**Crystals that contain tin: calculated minimum direct gaps**

Calculated values of the minimum direct gaps for 13 crystals that contain tin are summarized below. The calculations used PBE as implemented in FLEUR MaX-R8.1. Relaxation of the crystal structures had been carried out earlier, with PBEsol. The mean atomic mass is given for reference and follows from the formula, not from the calculations.

| crystal | structure | minimum direct gap (eV) | mean atomic mass (u) |
|---|---|---|---|
| SiSn | wurtzite | 0.186 | 73.4 |
| CsSnBr3 | cubic perovskite | 0.342 | 98.3 |
| SiSn | R-3m | 0.479 | 73.4 |
| SnO2 | Pbcn | 1.312 | 50.2 |
| Sr2HfSnN4 | C2/m | 1.356 | 66.1 |
| HfSnN2 | Ima2 | 1.663 | 81.3 |
| Ce2SnO6 | P-3m1 | 1.715 | 55.0 |
| Ti2SnPb3O9 | P4/mmm | 1.765 | 65.3 |
| Si2GeSnO8 | Cmm2 | 2.461 | 31.3 |
| Hf2SnO6 | P-3m1 | 3.166 | 63.5 |
| Ca2TiSnO6 | I4/m | 3.205 | 34.3 |
| Ca6SnO8 | Fm-3m | 3.355 | 32.5 |
| Sr2ZrSnO6 | Fm-3m | 4.303 | 48.1 |

The minimum direct gap ranges from 0.186 eV for SiSn (wurtzite) to 4.303 eV for Sr2ZrSnO6. In general, the mean atomic mass is lower where the minimum direct gap is larger, with some exceptions. Ti2SnPb3O9 runs against this trend. Its minimum direct gap is larger than that of SnO2 (1.765 eV against 1.312 eV), yet its mean atomic mass is higher (65.3 u against 50.2 u). Averaged over the 8 crystals that contain oxygen, the minimum direct gap is 2.660 eV. For the remaining crystals, the average is 0.805 eV.